## Exercise: comparing formation energy, density and mean nearest-neighbour distance across crystals that contain tin

Here are 10 crystals that contain tin together with their formation energy, density and mean nearest-neighbour distance. These values are calculated, not measured: the method is MACE-MPA-0, and the program is MACE.

```
crystal       structure  formation energy (eV/atom)  density (g/cm³)  mean nearest-neighbour distance (Å)
NiCu4PdSn2         Pmm2                       -0.12              9.4                                 2.65
Ag3Sn              Imm2                        0.01              9.3                                 2.97
CuAg2Sn            Pmm2                        0.05              9.3                                 2.88
LiAuSn         P6_3/mmc                       -0.44              9.1                                 2.83
Zn4SnSe5           R-3m                       -0.41              6.2                                 2.72
Ba3SrSn2O8         Amm2                       -2.48              6.2                                 2.24
Ti2Sn3O10      P4_2/mnm                       -2.34              5.7                                 2.00
MoSnS4             Imma                       -0.43              4.3                                 2.48
Mg2SiSnN4            C2                       -0.77              4.2                                 1.91
Si4GeSn2CO16         C2                       -2.17              3.2                                 1.62
```

Comparing the columns, crystals with a larger mean nearest-neighbour distance mostly have a higher density as well. An exception appears with LiAuSn and NiCu4PdSn2. Although LiAuSn has the larger mean nearest-neighbour distance (2.83 Å against 2.65 Å), its density of 9.1 g/cm³ is lower than the 9.4 g/cm³ of NiCu4PdSn2. The density ranges from 3.2 g/cm³ for Si4GeSn2CO16 up to 9.4 g/cm³ for NiCu4PdSn2. The 3 crystals that contain oxygen have a mean density of 5.0 g/cm³. For the others, the mean is 7.4 g/cm³.